The table below holds the formation energy and volume per atom of 10 crystals of space group C222, obtained from PBE calculations performed in SIESTA 5.4.2. Mean atomic masses follow from the composition and are not outputs of the calculations.

```
crystal,formation energy (eV/atom),mean atomic mass (u),volume per atom (Å³)
AlIn4BAs6,-0.1424,78.88,25.9
Si2Ge3Pb,0.1753,80.21,25.7
ZnCdHg8S10,-0.5239,105.16,25.5
ZrHf2TiS8,-1.4514,62.71,23.0
La3ScSi4Ge4,-0.5497,72.05,22.3
TiAl8Ag3,0.0745,48.94,18.4
TiAl8Au3,-0.1247,71.22,18.2
Zr2TiWSi8,-0.4730,53.24,15.2
Hf2TiWSi8,-0.4513,67.78,15.1
ZrTiV2Si8,-0.4780,38.80,14.2
```

At the extremes of volume per atom lie AlIn4BAs6, with 25.9 Å³, and ZrTiV2Si8, with 14.2 Å³. A larger volume per atom mostly goes with a higher mean atomic mass. Compared with Hf2TiWSi8, TiAl8Ag3 has a larger volume per atom, 18.4 Å³ against 15.1 Å³, and nevertheless a lower mean atomic mass, 48.94 u against 67.78 u.